The table lists the density, formation energy and mean nearest-neighbour distance of 12 crystals of space group Cm, calculated with r2SCAN in VASP. The mean atomic mass column is derived from the formula, not from the calculations.

<table>
<tr><th>crystal</th><th>mean atomic mass (u)</th><th>density (g/cm³)</th><th>formation energy (eV/atom)</th><th>mean nearest-neighbour distance (Å)</th></tr>
<tr><td>PdWSi</td><td>106.1</td><td>12.19</td><td>-0.0563</td><td>2.52</td></tr>
<tr><td>In2CdSnAsP3</td><td>78.6</td><td>4.96</td><td>-0.2741</td><td>2.55</td></tr>
<tr><td>AlGaInSb3</td><td>96.1</td><td>5.14</td><td>-0.2299</td><td>2.69</td></tr>
<tr><td>YScGa4N6</td><td>41.4</td><td>5.37</td><td>-1.0360</td><td>1.99</td></tr>
<tr><td>Zn5PbSe3S3</td><td>72.3</td><td>5.15</td><td>-0.7729</td><td>2.40</td></tr>
<tr><td>MgCd6Te6Se</td><td>110.2</td><td>5.38</td><td>-0.6560</td><td>2.78</td></tr>
<tr><td>GaIn5Sb5As</td><td>110.6</td><td>5.56</td><td>-0.2357</td><td>2.73</td></tr>
<tr><td>Al3InAsP3</td><td>45.5</td><td>3.39</td><td>-0.6198</td><td>2.39</td></tr>
<tr><td>Ga2In2SbAs3</td><td>89.5</td><td>5.45</td><td>-0.3021</td><td>2.55</td></tr>
<tr><td>GeSn7</td><td>112.9</td><td>5.57</td><td>0.0401</td><td>2.75</td></tr>
<tr><td>Mg4ZnCdTe6</td><td>86.7</td><td>4.35</td><td>-0.8819</td><td>2.75</td></tr>
<tr><td>Al4B2O</td><td>20.8</td><td>2.28</td><td>-0.3911</td><td>1.87</td></tr>
</table>

Crystals with a higher mean atomic mass generally have a higher density as well, though not without exception. The tendency does not hold for Mg4ZnCdTe6 and YScGa4N6. Although Mg4ZnCdTe6 has a higher mean atomic mass (86.7 u, against 41.4 u for YScGa4N6), its density of 4.35 g/cm³ is lower than the 5.37 g/cm³ of YScGa4N6. Density is mean atomic mass over volume per atom. For Mg4ZnCdTe6 the volume per atom is 33.11 Å³ and for YScGa4N6 it is 12.81 Å³, and this difference outweighs the heavier atoms of Mg4ZnCdTe6, which is why Mg4ZnCdTe6 is the less dense of the pair. Comparing GaIn5Sb5As with PdWSi gives a further exception. Although the mean atomic mass is higher for GaIn5Sb5As (110.6 u) than for PdWSi (106.1 u), the density of GaIn5Sb5As (5.56 g/cm³) is lower than that of PdWSi (12.19 g/cm³). The lower density of GaIn5Sb5As compared with PdWSi, despite its heavier atoms, comes from its larger volume per atom, 33.02 Å³ against 14.45 Å³. As density is mean atomic mass over volume per atom, this accounts for the difference. Splitting the table, the 3 crystals that contain aluminium give a mean density of 3.60 g/cm³, while the others give 6.00 g/cm³. The density ranges from 2.28 g/cm³ for Al4B2O to 12.19 g/cm³ for PdWSi.